### Summary of density of states near the Fermi level and work function across films that contain silicon

You'll find 9 films that contain silicon listed below together with their density of states near the Fermi level and work function, each calculated with r2SCAN using VASP 6.6.1. I should mention that the crystal structures were relaxed beforehand with PBEsol, not with the method used here.

| crystal | crystal structure | film | DOS within 0.2 eV of the Fermi level (states/eV per atom) | work function (eV) |
|---|---|---|---|---|
| BaPtSi3(100) | I4mm | 4.4 Å | 0.48 | 3.5 |
| Ce2NiSi3(11-20) | P-6m2 | 6.0 Å | 1.28 | 3.7 |
| HfTiSi(001) | Cmcm | 10.7 Å | 1.11 | 3.9 |
| Ti2SiGe3(100) | C2 | 8.6 Å | 0.45 | 4.3 |
| NiSi(001) | Pmmn | 4.7 Å | 0.35 | 4.5 |
| TiSi2(001) | Cmcm | 5.3 Å | 0.43 | 4.5 |
| CoNiSi4(100) | Pmmn | 3.8 Å | 0.39 | 4.7 |
| PdSi(001) | P2_13 | 4.8 Å | 0.25 | 4.7 |
| PdPtSi(010) | Amm2 | 9.3 Å | 0.25 | 4.8 |

Of all the crystals here, PdPtSi(010) has the largest work function (4.8 eV) and BaPtSi3(100) the smallest (3.5 eV). There is a general tendency for the work function to be smaller where the density of states near the Fermi level is higher. Ce2NiSi3(11-20) has a higher density of states near the Fermi level than BaPtSi3(100) (1.28 states/eV per atom against 0.48 states/eV per atom), but its work function, 3.7 eV, is larger than that of BaPtSi3(100), 3.5 eV.